### Fermi velocities for a set of crystals of space group P4/mmm that contain nitrogen

For 12 crystals of space group P4/mmm that contain nitrogen we calculated the Fermi velocities with r2SCAN+rVV10, using VASP, and collected the results in the table below. The structures used here are not relaxed with the same method. They were relaxed earlier with PBEsol. Unlike the other columns, the mean atomic mass does not come from the calculations but from the formula of each crystal.

```json
[
  {"crystal": "ZrNbCN", "mean atomic mass (u)": 53, "mean Fermi velocity (×10⁵ m/s)": 8.21},
  {"crystal": "ZrTiN2", "mean atomic mass (u)": 42, "mean Fermi velocity (×10⁵ m/s)": 7.71},
  {"crystal": "TiMoCN", "mean atomic mass (u)": 42, "mean Fermi velocity (×10⁵ m/s)": 6.30},
  {"crystal": "TiMoN2", "mean atomic mass (u)": 43, "mean Fermi velocity (×10⁵ m/s)": 5.61},
  {"crystal": "TiCrN2", "mean atomic mass (u)": 32, "mean Fermi velocity (×10⁵ m/s)": 6.27},
  {"crystal": "ZrNbN2", "mean atomic mass (u)": 53, "mean Fermi velocity (×10⁵ m/s)": 8.61},
  {"crystal": "TiWCN", "mean atomic mass (u)": 64, "mean Fermi velocity (×10⁵ m/s)": 7.20},
  {"crystal": "VMoN2", "mean atomic mass (u)": 44, "mean Fermi velocity (×10⁵ m/s)": 4.41},
  {"crystal": "HfTiN2", "mean atomic mass (u)": 64, "mean Fermi velocity (×10⁵ m/s)": 7.79},
  {"crystal": "TiNbN2", "mean atomic mass (u)": 42, "mean Fermi velocity (×10⁵ m/s)": 8.15},
  {"crystal": "TaMoN2", "mean atomic mass (u)": 76, "mean Fermi velocity (×10⁵ m/s)": 6.11},
  {"crystal": "TaVN2", "mean atomic mass (u)": 65, "mean Fermi velocity (×10⁵ m/s)": 4.86}
]
```

- The Fermi velocity ranges from 4.41 ×10⁵ m/s for VMoN2 to 8.61 ×10⁵ m/s for ZrNbN2.
- The Fermi velocity and the mean atomic mass do not follow each other in any clear way here.
- ZrTiN2 and HfTiN2 have nearly the same Fermi velocity (7.71 ×10⁵ m/s and 7.79 ×10⁵ m/s) but clearly different mean atomic masses: 42 u and 64 u.